Table of minimum direct gap, formation energy and volume per atom for crystals of four elements

Here 15 crystals of four elements are compared by their minimum direct gap, formation energy and volume per atom, each value calculated with PBEsol as implemented in VASP.

\begin{tabular}{lrrrr}
\hline
crystal & structure & minimum direct gap (eV) & formation energy (eV/atom) & volume per atom (Å³) \\
\hline
Hg3Pb2Te4Se & Imm2 & 0.61 & -0.143 & 34.9 \\
Zn3CdHgTe5 & Cm & 0.56 & -0.337 & 30.4 \\
Al5Sb2As2P & R3m & 0.54 & -0.278 & 24.8 \\
Zr2SiGeO8 & P3m1 & 3.82 & -2.630 & 23.8 \\
NaCdHBr2 & Pmmm & 2.42 & -0.844 & 22.1 \\
MgZn7Se2S6 & P3m1 & 1.52 & -0.839 & 20.4 \\
NaAgB2Se4 & I422 & 1.04 & -0.218 & 18.1 \\
LaInAu2O4 & C2/m & 1.41 & -1.575 & 16.9 \\
HfSn2Pb3O9 & P4/mmm & 2.46 & -1.854 & 13.6 \\
LaMg2TaO6 & C2/m & 3.22 & -2.919 & 13.4 \\
CaCdS2O8 & Amm2 & 4.06 & -1.893 & 12.4 \\
MgZrTiO5 & Amm2 & 3.20 & -3.201 & 12.4 \\
Mg3CdSn2O8 & Imm2 & 2.04 & -2.137 & 12.2 \\
Sr2CaTi3O9 & P4/mmm & 2.21 & -3.261 & 11.7 \\
ZnH2SO5 & P-1 & 4.43 & -1.420 & 9.7 \\
\hline
\end{tabular}

The volume per atom ranges from 9.7 Å³ for ZnH2SO5 up to 34.9 Å³ for Hg3Pb2Te4Se. Next, set formation energy against volume per atom. On the whole, the crystals with a higher formation energy are those with a larger volume per atom. Against the tendency, ZnH2SO5 combines a higher formation energy than Zr2SiGeO8 (-1.420 eV/atom against -2.630 eV/atom) with a volume per atom that is smaller (9.7 Å³ against 23.8 Å³). Among the crystals, 9 contain oxygen. Their mean volume per atom is 14.0 Å³, while that of the others is 25.1 Å³.